### Computed surface energy and mean nearest-neighbour distance across films with (11-20) faces

Calculated surface energy and mean nearest-neighbour distance for 11 films with (11-20) faces (MACE-MPA-0, MACE).

| crystal | crystal structure | film | surface energy (J/m²) | mean nearest-neighbour distance (Å) |
|---|---|---|---|---|
| Cd2AgAuSb2(11-20) | R3m | 9.4 Å | 0.461 | 2.84 |
| In4AuPt(11-20) | R-3m | 4.6 Å | 0.611 | 2.79 |
| Ga3Sb2As(11-20) | P3m1 | 8.5 Å | 0.421 | 2.57 |
| CdS(11-20) | wurtzite | 10.3 Å | 0.293 | 2.53 |
| Ce2NiSi3(11-20) | P-6m2 | 4.0 Å | 1.246 | 2.45 |
| GaAs(11-20) | wurtzite | 4.0 Å | 0.512 | 2.45 |
| AlGa2AsP2(11-20) | P3m1 | 3.9 Å | 0.648 | 2.34 |
| NiSi2(11-20) | P-3m1 | 4.3 Å | 1.141 | 2.31 |
| CoAgO2(11-20) | P6_3/mmc | 5.8 Å | 0.908 | 1.93 |
| ZnGeO3(11-20) | R-3 | 10.0 Å | 1.014 | 1.90 |
| LiAlO2(11-20) | R-3m | 4.2 Å | 2.077 | 1.87 |

Where the surface energy is higher, the mean nearest-neighbour distance tends to be smaller. Against the trend, Ce2NiSi3(11-20) has a mean nearest-neighbour distance of 2.45 Å, larger than the 1.93 Å of CoAgO2(11-20), even though its surface energy of 1.246 J/m² is higher than the 0.908 J/m² of CoAgO2(11-20). Cd2AgAuSb2(11-20) has the largest mean nearest-neighbour distance, at 2.84 Å. LiAlO2(11-20) has the smallest, at 1.87 Å.